## Comparison of point defects in crystals that contain hafnium by change in volume per atom, density of states near the Fermi level and distance to the site's neighbours

Below are the change in volume per atom, density of states near the Fermi level and distance to the site's neighbours of 11 point defects in crystals that contain hafnium, obtained from PBE calculations in VASP.

| crystal | crystal structure | defect | change in volume (%) | DOS within 0.4 eV of the Fermi level (states/eV per atom) | mean distance to neighbours (Å) |
|---|---|---|---|---|---|
| HfFe2 | cubic Laves | 6.25% Mn | −0.1 | 0.84 | 2.47 |
| ZrHfCo4Si4 | Cmmm | 8.33% Ge | 0.7 | 0.59 | 2.32 |
| HfTi2MoN4 | P3m1 | Zr-doped, cell of 32 atoms | 0.2 | 0.53 | 2.27 |
| Hf2S | P6_3/mmc | 6.25% Zr, −0.8% biaxial strain in the (0001) plane | 0.1 | 0.45 | 2.63 |
| Hf2Ti2AlN3 | P6_3/mmc | 16.7% As | 7.3 | 0.39 | 2.74 |
| Hf2TiNbN4 | P2/m | Ta-doped, cell of 32 atoms | −0.6 | 0.38 | 2.20 |
| Zr3Hf2TaN6 | P3m1 | 25% Nb | −0.7 | 0.33 | 2.24 |
| Zr3HfN4 | Pmmm | O-doped, cell of 32 atoms | 0.1 | 0.32 | 2.37 |
| HfTi3Si8 | Amm2 | 6.25% In | 2.7 | 0.30 | 2.88 |
| Hf4CN3 | Pm-3m | Ta-doped, cell of 32 atoms | −0.6 | 0.29 | 2.27 |
| Hf7TiC4N4 | Pmm2 | W-doped, cell of 32 atoms | −1.1 | 0.25 | 2.26 |

Among these crystals, the distance to the site's neighbours is largest for HfTi3Si8 with 6.25% In (2.88 Å) and smallest for Ta-doped Hf2TiNbN4 (2.20 Å). Crystals with a larger distance to the site's neighbours tend to have a larger change in volume per atom as well. HfFe2 with 6.25% Mn is an exception: its distance to the site's neighbours is larger than that of Zr-doped HfTi2MoN4 (2.47 Å against 2.27 Å), yet its change in volume per atom is smaller (−0.1 % against 0.2 %). Averaged over the 7 crystals that contain nitrogen, the distance to the site's neighbours is 2.34 Å, against 2.58 Å for the rest.